### Crystals of space group P3m1, calculated density, c-axis lattice thermal conductivity at 300 K and mean nearest-neighbour distance

This table holds calculated density, c-axis lattice thermal conductivity at 300 K and mean nearest-neighbour distance of 6 crystals of space group P3m1. Method: r2SCAN, program: unnamed code.

\begin{tabular}{lrrr}
\hline
crystal & density (g/cm³) & c-axis lattice thermal conductivity at 300 K (W/(m K)) & mean nearest-neighbour distance (Å) \\
\hline
Zn8SO7 & 5.49 & 20.2 & 1.99 \\
GaB2SbAs2 & 5.54 & 36.8 & 2.15 \\
Ga4B2Sb3As3 & 5.43 & 5.0 & 2.39 \\
Zn4Te2SeS & 5.26 & 6.6 & 2.47 \\
Ga2In4As3P3 & 5.03 & 13.1 & 2.49 \\
Cd3HgS4 & 5.41 & 1.8 & 2.55 \\
\hline
\end{tabular}

The highest density belongs to GaB2SbAs2 (5.54 g/cm³), the lowest to Ga2In4As3P3 (5.03 g/cm³). Where the mean nearest-neighbour distance is larger, the density is usually lower. Compare GaB2SbAs2 and Zn8SO7: the mean nearest-neighbour distance is larger for GaB2SbAs2 (2.15 Å, against 1.99 Å), but the density is higher (5.54 g/cm³, against 5.49 g/cm³).